For 9 antimony-doped crystals, the table reports the distance to the site's neighbours, substitution energy and change in volume per atom, computed at the r2SCAN level in VASP.

```
crystal      crystal structure                      defect  mean distance to neighbours (Å)  substitution energy (eV)  change in volume (%)
Si4Ge3Sn                    Cm  Sb-doped, cell of 32 atoms                             2.61                     0.630                 0.153
TiRuTe            half-Heusler  Sb-doped, cell of 24 atoms                             2.66                     0.459                 0.155
MgHgTeSe                   R3m  Sb-doped, cell of 28 atoms                             2.74                     2.416                 1.071
Mo3Ge                    Pm-3n  Sb-doped, cell of 32 atoms                             2.82                     1.126                 1.252
Al3CuAs2Se2              P-4m2  Sb-doped, cell of 32 atoms                             2.59                     1.118                 1.711
ZrRuP                    P-62m  Sb-doped, cell of 27 atoms                             2.80                     2.200                 2.829
Hf3SiO8                   Immm  Sb-doped, cell of 48 atoms                             2.09                     4.099                 2.857
CdSiP2                   I-42d  Sb-doped, cell of 32 atoms                             2.57                     2.303                 3.109
ZnGa2S4                    I-4  Sb-doped, cell of 35 atoms                             2.69                     3.885                 4.505
```

A higher substitution energy goes, for most of the crystals, with a larger change in volume per atom. The tendency does not hold for Sb-doped MgHgTeSe and Sb-doped Al3CuAs2Se2. Although the substitution energy of Sb-doped MgHgTeSe is higher (2.416 eV compared with 1.118 eV), its change in volume per atom, 1.071 %, is smaller than that of Sb-doped Al3CuAs2Se2, 1.711 %. All defects in this set are neutral. Their energies refer to exchange of atoms with the pure elements.